**Crystals of space group Pmm2: computed maximum zone-centre phonon frequencies without LO shift**

Using SevenNet 0.13.0 with SevenNet-l3i5, the maximum zone-centre phonon frequencies without LO shift were calculated for 10 crystals of space group Pmm2, and the table below gives the values. The mean atomic mass follows from the chemical formula alone and is not a result of the calculations.

| crystal | mean atomic mass (u) | max. phonon at Γ, no LO shift (cm⁻¹) |
|---|---|---|
| Ca2TiSnO6 | 34.27 | 751 |
| Sr2TiSnO6 | 43.78 | 733 |
| Ba2TiSnO6 | 53.72 | 653 |
| HfTiSn2O6 | 55.98 | 772 |
| Sr2NbBiO6 | 57.31 | 742 |
| Li2TiTa | 60.67 | 442 |
| Al4NiCu2Ir | 60.74 | 345 |
| TaVN2 | 64.98 | 626 |
| InCu5Sn2 | 83.75 | 210 |
| Sc2Zn4CoPb4 | 112.65 | 220 |

The maximum zone-centre phonon frequency without LO shift spans from 210 cm⁻¹ for InCu5Sn2 up to 772 cm⁻¹ for HfTiSn2O6. On the whole, a higher maximum zone-centre phonon frequency without LO shift goes with a lower mean atomic mass in this table. HfTiSn2O6 and Sr2TiSnO6 run against this tendency: the maximum zone-centre phonon frequency without LO shift of HfTiSn2O6 is higher (772 cm⁻¹ against 733 cm⁻¹), yet its mean atomic mass is higher (55.98 u against 43.78 u).